# Calculated volumes per atom for crystals that contain germanium

The table lists the volumes per atom of 10 crystals that contain germanium, calculated with PBE in GPAW 26.7.0. The mean atomic mass was not calculated with the method above. It follows from the chemical formula.

```
crystal     structure  volume per atom (Å³)  mean atomic mass (u)
Si2Ge3C3         P3m1                 14.06                    39
Ni2SiGe        Pmc2_1                 12.98                    55
Ge3C            P-3m1                 17.87                    57
Co3PdSiGe        Pmma                 12.42                    64
Zr4Co7Ge6       Im-3m                 14.40                    71
YMn6Ge4Sn2      P-6m2                 15.71                    73
ScRuGe          P-62m                 16.36                    73
Si3GeSn4         Pmm2                 28.24                    79
Ge2As2Te4S         Cm                 28.72                    93
Au6GeSn          Pmm2                 19.08                   172
```

The volume per atom ranges from 12.42 Å³ for Co3PdSiGe to 28.72 Å³ for Ge2As2Te4S. Crystals with a larger volume per atom mostly have a higher mean atomic mass as well. Si2Ge3C3 and Co3PdSiGe break the pattern. The volume per atom is 14.06 Å³ for Si2Ge3C3 and 12.42 Å³ for Co3PdSiGe, yet the mean atomic mass of Si2Ge3C3, 39 u, is lower than the 64 u of Co3PdSiGe. Since PBE usually gives slightly too large volumes, the densities here are likely slightly too low.